Zinc vacancies: defect formation energy and maximum shift of a host atom

For 18 zinc vacancies, the table gives the defect formation energy and maximum shift of a host atom that UPET 0.3.1 yields at the PET-OMat-S level.

```
crystal     crystal structure                                                                  defect  defect formation energy (eV)  max. shift of a host atom (Å)
Zn2Al3GaO8               R-3m                                            Zn vacancy, cell of 27 atoms                          6.15                           0.10
ZnAlInO4                 Imma                                            Zn vacancy, cell of 27 atoms                          5.60                           0.23
MgZn2O3                Cmc2_1                              Zn vacancy (site 1 of 2), cell of 23 atoms                          5.59                           0.19
Mg3Zn4O7                  R3m                              Zn vacancy (site 2 of 4), cell of 41 atoms                          5.39                           0.25
Mg2Zn5O7                  R3m                              Zn vacancy (site 1 of 5), cell of 41 atoms                          5.26                           0.27
ZnCd2S3                  Imm2                                            Zn vacancy, cell of 29 atoms                          4.22                           0.12
Zn5CdS6                  P3m1                              Zn vacancy (site 3 of 5), cell of 35 atoms                          3.76                           0.19
Zn2CdHgS4                P3m1                              Zn vacancy (site 2 of 2), cell of 31 atoms                          3.74                           0.21
Zn2SeS                   C222  Zn vacancy, +0.75% biaxial strain in the (110) plane, cell of 31 atoms                          3.52                           0.14
ZnCdSeS                Pmc2_1                                            Zn vacancy, cell of 31 atoms                          3.42                           0.28
ZnCd3Se3S                 R3m                                            Zn vacancy, cell of 31 atoms                          3.39                           0.23
ZnCdSe2                   R3m                                            Zn vacancy, cell of 27 atoms                          3.20                           0.27
Zn3TeSeS                 P3m1                     Zn vacancy (next to 3 S and 1 Se), cell of 35 atoms                          2.89                           0.19
Zn2PI                       –                       Zn vacancy (3-fold site), sheet, cell of 35 atoms                          2.84                           0.08
Zn2InCuSe4              I-42m                                            Zn vacancy, cell of 31 atoms                          2.20                           0.14
Zn2TeS                   P3m1                     Zn vacancy (next to 3 S and 1 Te), cell of 35 atoms                          1.76                           0.25
NaZnAs                 P4/nmm                                            Zn vacancy, cell of 23 atoms                          1.24                           0.10
Sr3Zn4Sb4                Immm                                            Zn vacancy, cell of 32 atoms                         −0.59                           0.61
```

The table places the Zn vacancy in Zn2Al3GaO8 at the top in defect formation energy, with 6.15 eV, and the Zn vacancy in Sr3Zn4Sb4 at the bottom, with −0.59 eV. Sorting by the maximum shift of a host atom leaves the defect formation energy without any clear pattern. The 5 crystals that contain oxygen have a mean defect formation energy of 5.60 eV, the others one of 2.74 eV. Each defect is neutral, and its energy counts atoms exchanged with the pure elements.